The table lists the volume per atom, longitudinal speed of sound and formation energy of 9 crystals that contain hafnium, which we calculate with PET-MAD-S 1.6 in UPET. We take the mean atomic mass from the formula, so it does not depend on the calculations.

```
crystal	mean atomic mass (u)	volume per atom (Å³)	longitudinal speed of sound (km/s)	formation energy (eV/atom)
HfZn3AlGa2 (C2/c)	77.3	17.80	4.55	-0.17
HfC (NiAs type)	95.3	13.24	5.42	-0.57
Hf2TaC3 (P-3m1)	95.7	11.98	5.83	-1.02
Hf2TiC3 (P-3m1)	73.5	11.75	6.64	-1.08
Hf2NbCN2 (Imm2)	81.7	11.64	5.86	-1.50
Hf2Nb3CN4 (Cm)	70.4	11.39	6.42	-1.40
HfTiNbN3 (I4mm)	60.2	10.81	6.61	-1.70
Hf3Ti4N7 (R-3m)	58.9	10.44	6.84	-1.93
ZrHfB4 (Immm)	52.2	10.03	7.31	-1.08
```

ZrHfB4 has the highest longitudinal speed of sound in the table (7.31 km/s), and HfZn3AlGa2 has the lowest longitudinal speed of sound (4.55 km/s). The volume per atom mostly decreases as the longitudinal speed of sound increases: a higher longitudinal speed of sound usually comes with a smaller volume per atom. Compared with Hf2Nb3CN4, Hf2TiC3 has a higher longitudinal speed of sound (6.64 km/s against 6.42 km/s) but a larger volume per atom (11.75 Å³ against 11.39 Å³), contrary to the trend. Separating the 3 crystals that contain titanium from the rest gives mean values of longitudinal speed of sound of 6.70 km/s and 5.90 km/s, respectively. These calculations do not establish that every crystal listed can be synthesised. Some are known only as theoretical structures.